**Density and band gap across crystals that contain oxygen**

The table holds calculated density and band gap for 6 crystals that contain oxygen. All runs used PBE in VASP.

| crystal | density (g/cm³) | band gap (eV) |
|---|---|---|
| InNiO3 (P6_3/mmc) | 6.4 | 0.00 |
| Ca2SnPbO6 (P4/mmm) | 5.8 | 0.00 |
| In2Pb2O5 (Ima2) | 7.9 | 1.35 |
| Sr2PbO4 (Pbam) | 6.5 | 1.39 |
| LaLuO3 (cubic perovskite) | 8.0 | 2.34 |
| Lu2ScAlO6 (P4/mmm) | 7.6 | 2.60 |

The density is highest for LaLuO3 and lowest for Ca2SnPbO6, at 8.0 g/cm³ and 5.8 g/cm³ respectively. I see a tendency for a larger band gap to go with a higher density. It is not without exceptions. Sr2PbO4 and In2Pb2O5 do not fit the tendency. With 1.39 eV against 1.35 eV, Sr2PbO4 has the larger band gap, while its density of 6.5 g/cm³ is lower than the 7.9 g/cm³ of In2Pb2O5.

Calculated with PBE, band gaps tend to come out smaller than measured.